**Maximum atomic spin moment and band gap of crystals of two elements**

The following table gives calculated maximum atomic spin moment and band gap for 6 crystals of two elements. The calculations used LDA+U and were carried out with VASP 6.6.1. The crystal structures were relaxed beforehand with PBEsol. Unlike the other columns, the mean atomic mass is obtained from the formula alone.

| crystal | mean atomic mass (u) | max. spin moment of an atom (μB) | band gap (eV) |
|---|---|---|---|
| Gd2O3 (P-4m2) | 72.5 | 6.9 | 1.298 |
| VSe (Cmcm) | 65.0 | 2.6 | 1.740 |
| NiO (R-3m) | 37.3 | 1.7 | 3.188 |
| GdNi5 (P6/mmm) | 75.1 | 6.9 | 0.000 |
| VO2 (C2/m) | 27.6 | 1.1 | 0.000 |
| CoO (R-3m) | 37.5 | 2.6 | 0.000 |

As a tendency, the mean atomic mass is higher for crystals whose maximum atomic spin moment is larger.